The values in the following table are distance to the site's neighbours and change in volume per atom for 9 point defects in crystals that contain tungsten, all computed with PET-MAD-S 1.6+D3(BJ) in UPET.

| crystal | crystal structure | defect | mean distance to neighbours (Å) | change in volume (%) |
|---|---|---|---|---|
| WMoO4 | P-6m2 | Cr-doped, +2% biaxial strain in the (0001) plane, cell of 24 atoms | 2.048 | −0.6 |
| W2Se3S | P3m1 | N-doped, cell of 24 atoms | 2.028 | −1.0 |
| WTeSe | P6_3mc | P-doped, cell of 24 atoms | 2.418 | −0.7 |
| WMoTe2Se2 | Imm2 | 12.5% P | 2.418 | −0.9 |
| W3SeS5 | Cm | Ta-doped, cell of 27 atoms | 2.463 | 0.7 |
| WMoS4 | P-6m2 | Sb-doped, cell of 24 atoms | 2.540 | 3.3 |
| WMoSe2S2 | P-6m2 | Cr-doped, cell of 24 atoms | 2.438 | −0.7 |
| WS2 | P6_3/mmc | Mo-doped, +2.4% biaxial strain in the (0001) plane, cell of 24 atoms | 2.425 | −0.1 |
| W2SeS3 | P3m1 | P-doped, cell of 24 atoms | 2.428 | 0.0 |

Sb-doped WMoS4 has the largest change in volume per atom here, at 3.3 %, and N-doped W2Se3S the smallest, at −1.0 %. There is a tendency for distance to the site's neighbours and change in volume per atom to go up together, with some exceptions. Cr-doped WMoSe2S2 and Mo-doped WS2 go against this tendency. Cr-doped WMoSe2S2 has the larger distance to the site's neighbours (2.438 Å against 2.425 Å), yet its change in volume per atom is smaller (−0.7 % against −0.1 %). Among the 6 crystals that contain selenium, the mean change in volume per atom is −0.4 %, compared with 0.9 % for the remaining ones.